For 11 point defects in crystals that contain tellurium, the maximum atomic spin moment and defect formation energy given here were obtained from calculations with PBE, performed in Quantum ESPRESSO.

| crystal | crystal structure | defect | max. spin moment of an atom (μB) | defect formation energy (eV) |
|---|---|---|---|---|
| ZnTe | I-4m2 | Zn vacancy, −1% biaxial strain in the (001) plane, cell of 31 atoms | 0.005 | 1.09 |
| Na2Te | antifluorite | Na vacancy, cell of 23 atoms | 0.127 | 1.13 |
| Hg2TeS | P-4m2 | Te-on-Hg antisite, −0.5% biaxial strain in the (001) plane, cell of 32 atoms | 0.435 | 1.54 |
| Li2GeTeO6 | R3 | Ge vacancy, cell of 39 atoms | 0.468 | 10.58 |
| ZnCd3Te2Se2 | Cmm2 | Te-on-Zn antisite, cell of 32 atoms | 0.527 | 2.68 |
| In2TeC | R3m | In vacancy (3-fold site), cell of 27 atoms | 0.527 | 3.07 |
| Li2ZrTeO6 | R3 | Zr vacancy, cell of 39 atoms | 0.529 | 15.64 |
| RuTeSe | Pmn2_1 | Ru-on-Se antisite, cell of 24 atoms | 0.989 | 3.19 |
| Sr2NiTeO6 | I4/m | H interstitial, cell of 31 atoms | 1.428 | 0.12 |
| Cr2TeSe | P-3m1 | Te-on-Se antisite, cell of 32 atoms | 3.654 | 0.53 |
| Mg3MnTe4 | P-4m2 | Te vacancy (next to 4 Mg), cell of 31 atoms | 4.221 | 3.57 |

The largest maximum atomic spin moment in the table belongs to the Te vacancy in Mg3MnTe4, with 4.221 μB. The smallest maximum atomic spin moment is that of the Zn vacancy in ZnTe, with 0.005 μB. The values given here reveal no systematic dependence of the maximum atomic spin moment on the defect formation energy. Energies are given for neutral defects, with the pure elements serving as the reference for atoms added or removed.